### Calculated band gap and surface energy relative to the bulk and H2 for films with (100) faces that contain tin

The 8 films with (100) faces that contain tin in the table below are compared by their band gap and surface energy relative to the bulk and H2. Every entry is a calculated value, obtained with PBEsol as implemented in GPAW.

```
crystal        crystal structure              film  band gap (eV)  surface energy against bulk and H2 (J/m²)
Si3Sn(100)                Pmn2_1   8.1 Å, H-capped           1.07                                        0.2
SiSn(100)                   Pmm2  10.5 Å, H-capped           0.91                                        0.2
Si3GeSn2(100)              I-4m2   8.3 Å, H-capped           0.83                                        0.3
Si2Ge3Sn(100)             Pmn2_1   4.0 Å, H-capped           1.93                                        0.3
GeSn(100)                   Pmma  10.8 Å, H-capped           0.40                                        0.3
Ge5Sn(100)                 I-4m2   8.2 Å, H-capped           0.60                                        0.4
SiGeSn(100)                 C2/m   6.2 Å, H-capped           0.88                                        0.4
Ge2Sn(100)                  C2/m  12.6 Å, H-capped           0.21                                        0.5
```

Crystals with a larger band gap tend, on the whole, to have a lower surface energy relative to the bulk and H2. The trend fails for SiGeSn(100) against GeSn(100): SiGeSn(100) leads in band gap (0.88 eV against 0.40 eV), but its surface energy relative to the bulk and H2 is higher (0.4 J/m² against 0.3 J/m²).